# Band gap, ionisation energy and electron affinity: films with (110) faces

We calculated the band gap, ionisation energy and electron affinity of 9 films with (110) faces with PBE, using CP2K 2026.2. The table collects the results. The geometries come from an earlier relaxation with LDA, not from the method used for the values.

| crystal | crystal structure | film | band gap (eV) | ionisation energy (eV) | electron affinity (eV) |
|---|---|---|---|---|---|
| YScAl2N4(110) | – | 8 Å, Y at the surface | 0.30 | 1.798 | 1.50 |
| ZnGeAs2(110) | I-42d | 7.9 Å | 0.37 | 4.879 | 4.51 |
| GaSb(110) | zinc blende | 17.1 Å | 0.50 | 4.354 | 3.86 |
| In2SbP(110) | – | 9 Å, P at the surface | 0.58 | 4.862 | 4.29 |
| Ge(110) | Ia-3 | 7.3 Å, H-capped | 0.63 | 4.462 | 3.83 |
| LuScAl2N4(110) | – | 8 Å, Lu at the surface | 0.66 | 2.192 | 1.53 |
| GaCuSe2(110) | I-42d | 7.8 Å | 1.21 | 4.999 | 3.79 |
| BaS(110) | rock salt | 13.3 Å | 1.91 | 3.688 | 1.78 |
| Ga2S3(110) | Imm2 | 13.7 Å | 2.31 | 6.395 | 4.09 |

The electron affinity ranges from 1.50 eV for YScAl2N4(110) up to 4.51 eV for ZnGeAs2(110). Crystals with a higher ionisation energy mostly have a larger electron affinity too. GaSb(110) and GaCuSe2(110) are one counterexample. The ionisation energy of GaCuSe2(110) (4.999 eV) is higher than that of GaSb(110) (4.354 eV), but the electron affinity of GaCuSe2(110) (3.79 eV) is smaller than that of GaSb(110) (3.86 eV).